For 6 crystals that contain arsenic, we calculated the density of states near the Fermi level, maximum atomic spin moment and mean nearest-neighbour distance with r2SCAN, using the unnamed code. The results are given below.

<table>
<tr><th>crystal</th><th>DOS within 0.2 eV of the Fermi level (states/eV per atom)</th><th>max. spin moment of an atom (μB)</th><th>mean nearest-neighbour distance (Å)</th></tr>
<tr><td>Ca3VAs2C (P-6m2)</td><td>0.506</td><td>1.818</td><td>2.59</td></tr>
<tr><td>Fe3As (P6_3/mmc)</td><td>0.476</td><td>2.788</td><td>2.52</td></tr>
<tr><td>VAlAsN (P3m1)</td><td>0.291</td><td>1.737</td><td>2.05</td></tr>
<tr><td>SrVNiAs2 (I-4m2)</td><td>0.420</td><td>1.547</td><td>2.59</td></tr>
<tr><td>Ca3TiAs2C (P-6m2)</td><td>0.965</td><td>0.611</td><td>2.63</td></tr>
<tr><td>TbCuAs2 (P4/nmm)</td><td>1.222</td><td>5.992</td><td>2.67</td></tr>
</table>

The density of states near the Fermi level mostly increases together with the mean nearest-neighbour distance. Compared with Fe3As, SrVNiAs2 has a larger mean nearest-neighbour distance (2.59 Å against 2.52 Å) but a lower density of states near the Fermi level (0.420 states/eV per atom against 0.476 states/eV per atom), contrary to the trend.